Surface energy, work function and mean nearest-neighbour distance of films with (100) faces that contain phosphorus, calculated

This memo covers 15 films with (100) faces that contain phosphorus. For each, surface energy, work function and mean nearest-neighbour distance were calculated with PBEsol, using GPAW 26.7.0.

```json
[
  {"crystal": "Rb4PCl(100)", "crystal structure": "Pmn2_1", "film": "5.3 Å", "surface energy (J/m²)": 0.1, "work function (eV)": 1.78, "mean nearest-neighbour distance (Å)": 3.2203},
  {"crystal": "In3AsP2(100)", "crystal structure": "I4/mmm", "film": "7.8 Å", "surface energy (J/m²)": 0.6, "work function (eV)": 4.81, "mean nearest-neighbour distance (Å)": 2.6486},
  {"crystal": "ScCu2PS2(100)", "crystal structure": "I4/mmm", "film": "5.5 Å", "surface energy (J/m²)": 0.7, "work function (eV)": 5.79, "mean nearest-neighbour distance (Å)": 2.2840},
  {"crystal": "SnP(100)", "crystal structure": "I4mm", "film": "5.7 Å", "surface energy (J/m²)": 0.8, "work function (eV)": 4.82, "mean nearest-neighbour distance (Å)": 2.5826},
  {"crystal": "CaGeBP(100)", "crystal structure": "P4/nmm", "film": "6.0 Å", "surface energy (J/m²)": 0.8, "work function (eV)": 4.10, "mean nearest-neighbour distance (Å)": 2.2118},
  {"crystal": "Al2BAsP2(100)", "crystal structure": "I-4m2", "film": "7.3 Å", "surface energy (J/m²)": 0.8, "work function (eV)": 4.89, "mean nearest-neighbour distance (Å)": 2.1846},
  {"crystal": "SrPd2P2(100)", "crystal structure": "I4/mmm", "film": "4.2 Å", "surface energy (J/m²)": 0.9, "work function (eV)": 3.59, "mean nearest-neighbour distance (Å)": 2.4307},
  {"crystal": "InB2P3(100)", "crystal structure": "Imm2", "film": "5.1 Å", "surface energy (J/m²)": 1.1, "work function (eV)": 5.34, "mean nearest-neighbour distance (Å)": 2.0436},
  {"crystal": "Al2BP3(100)", "crystal structure": "I-4m2", "film": "5.4 Å", "surface energy (J/m²)": 1.1, "work function (eV)": 5.30, "mean nearest-neighbour distance (Å)": 2.1701},
  {"crystal": "LuCoCuP2(100)", "crystal structure": "I-4m2", "film": "7.5 Å", "surface energy (J/m²)": 1.7, "work function (eV)": 4.03, "mean nearest-neighbour distance (Å)": 2.3220},
  {"crystal": "ZrCuSiP(100)", "crystal structure": "P4/nmm", "film": "3.6 Å", "surface energy (J/m²)": 1.8, "work function (eV)": 4.62, "mean nearest-neighbour distance (Å)": 2.3698},
  {"crystal": "Nb2AsP(100)", "crystal structure": "Pmm2", "film": "8.4 Å", "surface energy (J/m²)": 2.6, "work function (eV)": 4.65, "mean nearest-neighbour distance (Å)": 2.5027},
  {"crystal": "TaNbAsP(100)", "crystal structure": "Imm2", "film": "5.0 Å", "surface energy (J/m²)": 2.7, "work function (eV)": 4.71, "mean nearest-neighbour distance (Å)": 2.4754},
  {"crystal": "MnP(100)", "crystal structure": "Pnma", "film": "10.3 Å", "surface energy (J/m²)": 2.9, "work function (eV)": 4.91, "mean nearest-neighbour distance (Å)": 2.2594},
  {"crystal": "TaVP2(100)", "crystal structure": "Imm2", "film": "9.6 Å", "surface energy (J/m²)": 3.0, "work function (eV)": 4.77, "mean nearest-neighbour distance (Å)": 2.3693}
]
```

No clear link between the mean nearest-neighbour distance and the surface energy appears in these results. SrPd2P2(100) and TaNbAsP(100) have nearly the same mean nearest-neighbour distance (2.4307 Å and 2.4754 Å). Their surface energy differs clearly: 0.9 J/m² against 2.7 J/m².